Elastic constant C13 and volume per atom for crystals that contain mercury

The calculations covered 16 crystals that contain mercury. They were done in LAMMPS with Stillinger-Weber. The table records the elastic constant C13 and volume per atom for each.

| crystal | C13 (GPa) | volume per atom (Å³) |
|---|---|---|
| HgCdTe2 (P-4m2) | 34 | 33.84 |
| Hg5Te4Se (I-4) | 36 | 32.51 |
| Cd2Hg2Te3Se (R3m) | 30 | 32.34 |
| ZnHg2Te3 (P3m1) | 32 | 31.77 |
| Cd2HgTe2Se (P3m1) | 30 | 31.69 |
| Hg6Te2Se3S (P3m1) | 36 | 29.31 |
| Zn3Hg3Te4Se2 (P3m1) | 37 | 28.66 |
| Hg4TeSe2S (P-42m) | 43 | 28.65 |
| Zn5HgTe5S (P3m1) | 42 | 27.51 |
| Zn3HgTe3S (P3m1) | 45 | 27.10 |
| Cd7HgTe2S6 (P3m1) | 34 | 26.91 |
| Hg2SeS (P3m1) | 42 | 26.57 |
| Cd5HgSe3S3 (P3m1) | 32 | 26.30 |
| HgS (wurtzite) | 49 | 25.13 |
| ZnCdHg2S4 (P3m1) | 52 | 23.58 |
| Zn4HgSeS4 (R3m) | 61 | 21.47 |

Among the crystals that contain tellurium, 11 in all, the elastic constant C13 averaged 36 GPa. The remaining crystals averaged 47 GPa. Volume per atom and elastic constant C13 tended to move in opposite directions. A larger volume per atom usually came with a lower elastic constant C13. The tendency failed for Zn3Hg3Te4Se2 and Cd5HgSe3S3. Zn3Hg3Te4Se2 had a larger volume per atom (28.66 Å³ against 26.30 Å³). But its elastic constant C13 of 37 GPa was higher than the 32 GPa of Cd5HgSe3S3.